The table summarizes PBE results from GPAW for the band gaps of 9 crystals of space group Imm2. All calculations start from structures that had already been relaxed with PBEsol. Note on the columns: the mean atomic mass is derived from the formula, not from the calculations. It is common for PBE to underestimate band gaps compared with measurement.

| crystal | band gap (eV) | mean atomic mass (u) |
|---|---|---|
| VNiPt | 0.0 | 101.6 |
| Si5Ge4C | 0.0 | 44.3 |
| TaCu3As2I2 | 0.0 | 96.9 |
| TaNbSb2 | 0.0 | 129.3 |
| Si7Ge3 | 0.4 | 41.4 |
| Si5Ge | 0.6 | 35.5 |
| Hf3Si3N8 | 1.5 | 52.3 |
| Al2Ga3N5 | 2.7 | 33.3 |
| CaSi6N8 | 3.2 | 21.4 |

The 3 crystals that contain nitrogen have a mean band gap of 2.5 eV, compared with 0.2 eV for the rest. There is a general trend for the mean atomic mass to be lower where the band gap is larger. Not every crystal follows this pattern. Compare Hf3Si3N8 and Si7Ge3, whose band gap values are 1.5 eV and 0.4 eV, respectively. Although the band gap of Hf3Si3N8 is larger, its mean atomic mass (52.3 u) is higher than that of Si7Ge3 (41.4 u).